## Computed band gap, surface energy and mean nearest-neighbour distance of selected films with (010) faces

We report calculated band gap, surface energy and mean nearest-neighbour distance for 10 films with (010) faces. Calculations used PBEsol in GPAW 26.7.0.

```
crystal           crystal structure    film  band gap (eV)  surface energy (J/m²)  mean nearest-neighbour distance (Å)
AlGaSe3(010)                     Cm   7.6 Å          0.966                    0.3                               2.3832
HfTiSi4(010)                   Amm2   5.4 Å          0.000                    2.3                               2.5120
Ru2AsP(010)                  Pmn2_1   5.6 Å          0.000                    2.1                               2.3713
NaLiS2(010)                    C2/m   9.2 Å          1.268                    0.4                               2.3824
ZrHfCo4Si4(010)                C2/m   3.7 Å          0.000                    2.6                               2.3098
Li3AuS2(010)                   Ibam  16.9 Å          1.960                    0.6                               2.3907
Al6As5P(010)                     Cm   6.0 Å          0.290                    0.9                               2.4185
Ga3In2SbAs4(010)                 Cm   6.3 Å          0.234                    0.6                               2.5100
TiGe2(010)                     Fddd   4.3 Å          0.000                    1.7                               2.6011
SrAl2Ga2(010)                  Imm2   6.7 Å          0.000                    0.9                               2.7622
```

Crystals with a larger band gap tend to have a lower surface energy. Li3AuS2(010) deviates from this trend: its band gap (1.960 eV) exceeds that of AlGaSe3(010) (0.966 eV), yet its surface energy (0.6 J/m²) is higher than that of AlGaSe3(010) (0.3 J/m²).